Table of distance to the site's neighbours and change in volume per atom for point defects in crystals that contain tin

The table below gives the distance to the site's neighbours and change in volume per atom of 9 point defects in crystals that contain tin, calculated with PBE in Quantum ESPRESSO.

```
crystal    crystal structure                                        defect  mean distance to neighbours (Å)  change in volume (%)
SnO2                  rutile  25% F, +3% biaxial strain in the (001) plane                           2.2677                   6.6
Si2Ge5Sn                  Cm                                        20% In                           2.6840                   5.8
Ge4Sn                  I-4m2                                      6.25% Sb                           2.7845                   3.5
WSn2                  P6_222                                      16.7% Sb                           3.0025                   1.4
Ge5Sn3                  P3m1                                      8.33% In                           2.6916                   0.0
GeSn7                  P-43m                    Ga-doped, cell of 32 atoms                           2.7091                  -0.1
Sn4PbSe5              I4/mmm                                        25% Cu                           2.9391                  -2.9
Si4Sn3                   R3m                                      16.7% Al                           2.4860                  -3.1
Si4Ge7Sn3                R3m                                       14.3% C                           2.2834                  -8.0
```

The largest change in volume per atom belongs to SnO2 with 25% F (6.6 %), and the smallest change in volume per atom to Si4Ge7Sn3 with 14.3% C (-8.0 %). I see no clear relation between the change in volume per atom and the distance to the site's neighbours in this table.